The defect formation energy, maximum shift of a host atom and outward shift of the neighbours of 14 point defects in crystals that contain oxygen appear in the table that follows. They come from calculations with MACE-MPA-0, carried out in MACE 0.3.16.

```
crystal,crystal structure,defect,defect formation energy (eV),max. shift of a host atom (Å),mean outward shift of neighbours (Å)
Al3GaO6,Cm,"Al vacancy (site 2 of 3), cell of 29 atoms",12.413,0.19,0.1
K2TaNbO6,Fm-3m,"Nb vacancy, cell of 39 atoms",16.206,0.12,0.1
TiO2,P4_2/mnm,"Ti vacancy, −1% biaxial strain in the (001) plane, cell of 47 atoms",3.648,0.23,0.1
TaNbO5,Pmm2,"Nb-on-Ta antisite, cell of 28 atoms",1.050,0.03,0.0
Ba2TiNbO6,P4/mmm,"O vacancy (next to 2 Nb), cell of 29 atoms",6.060,0.08,0.0
ScAl2InO6,R3,"In-on-Al antisite (site 1 of 2), cell of 40 atoms",4.263,0.24,0.2
MgZn4CdO6,Cm,"Zn vacancy (site 3 of 4), cell of 35 atoms",4.228,0.47,0.2
MgZn2O3,I-4m2,"Mg vacancy, −2.4% biaxial strain in the (001) plane, cell of 29 atoms",6.682,0.16,0.2
Sr2TiNbO6,I4/m,"O vacancy (6-fold site), cell of 29 atoms",5.962,0.08,0.0
CaCuO2,P4/mmm,"O vacancy, cell of 31 atoms",2.502,0.17,0.0
Na2SeO3,P321,"Na vacancy (site 2 of 3), cell of 35 atoms",2.628,0.22,0.2
Mg3ZnO4,Pm,"O vacancy (site 3 of 4), cell of 31 atoms",6.762,0.06,0.0
Li5TaO5,C2/m,"Ta-on-Li antisite (site 2 of 3), cell of 33 atoms",4.274,0.17,0.0
BiSbO4,Cmmm,"O vacancy (2-fold site), cell of 23 atoms",2.572,0.43,0.1
```

At one end of the range of maximum shifts of a host atom stands the Zn vacancy in MgZn4CdO6, with 0.47 Å. At the other end is the Nb-on-Ta antisite in TaNbO5, with 0.03 Å. Crystals with a larger outward shift of the neighbours tend, on the whole, to have a larger maximum shift of a host atom as well. Compare the Mg vacancy in MgZn2O3 with the Ti vacancy in TiO2: the Mg vacancy in MgZn2O3 has the larger outward shift of the neighbours, 0.2 Å as against 0.1 Å, and yet its maximum shift of a host atom (0.16 Å) is smaller than that of the Ti vacancy in TiO2 (0.23 Å). Likewise, the Na vacancy in Na2SeO3 has a larger outward shift of the neighbours than the O vacancy in BiSbO4 (0.2 Å and 0.1 Å respectively), while its maximum shift of a host atom is smaller (0.22 Å and 0.43 Å). The 4 crystals that contain niobium have a mean maximum shift of a host atom of 0.08 Å, while the others average 0.23 Å.